### On the elastic constant C44, maximum zone-centre phonon frequency without LO shift and elastic constant C13 of crystals that contain copper

For 18 crystals that contain copper I calculated the elastic constant C44, maximum zone-centre phonon frequency without LO shift and elastic constant C13 with SevenNet-l3i5, using SevenNet 0.13.0, and the following table sets out the results. The mean atomic mass is taken from the formula, so it is not a calculated result like the rest of the table. These calculations do not tell me whether all of these crystals can be made, and some of them exist only on paper.

```
crystal             C44 (GPa)  max. phonon at Γ, no LO shift (cm⁻¹)  mean atomic mass (u)  C13 (GPa)
Ba2CuS3 (P-6)               3                                315.52                 72.40       14.0
KCuCl2 (P4/mmm)             9                                262.22                 43.39       12.2
Sc2CuSiN4 (P-6m2)          47                                568.76                 29.70      129.8
GaCuO2 (P3m1)              15                                613.70                 41.32       98.2
ZrCuP (P-62m)              64                                277.03                 61.91      126.9
Ni5CuSn6 (P-3m1)           50                                256.73                 89.11       82.2
VFeCu2Sb2 (P4mm)           22                                244.07                 79.57       95.3
Mg2Cu2SeS3 (P3m1)          12                                350.00                 43.86       45.5
CuAgIrRu (P4mm)            70                                241.37                116.18      157.6
MnCu3N (P4/mmm)            34                                725.54                 51.92      128.7
Mn2Cu2AsP (P4mm)           37                                347.02                 57.14       36.3
Cu7Ir (P4/mmm)             73                                241.02                 79.63      149.0
AlInCu2Se4 (P-3m1)          5                                324.97                 73.10       39.8
Al3CuRh (P-3m1)            33                                366.69                 49.48       89.6
CuBi2O6 (P4_2/mnm)         17                                527.60                 64.17      102.2
Mn2Cu2PbAs (P4mm)          17                                201.30                 86.52       45.3
Al10CuPt4 (I4/mmm)         21                                256.91                 74.25      108.3
Cu5Sn3 (P-6m2)              0                                223.83                 84.23       66.3
```

On the whole, crystals with a higher elastic constant C13 also have a higher elastic constant C44, though the rule is not strict. Compare GaCuO2 and Mn2Cu2AsP. The elastic constant C13 is 98.2 GPa for GaCuO2 and 36.3 GPa for Mn2Cu2AsP, the elastic constant C44 15 GPa and 37 GPa. Here the crystal with the higher elastic constant C13 has the lower elastic constant C44, contrary to the trend. Likewise, Al10CuPt4 has a higher elastic constant C13 than Ni5CuSn6, at 108.3 GPa compared with 82.2 GPa, while its elastic constant C44, 21 GPa, is lower than that of Ni5CuSn6, which is 50 GPa.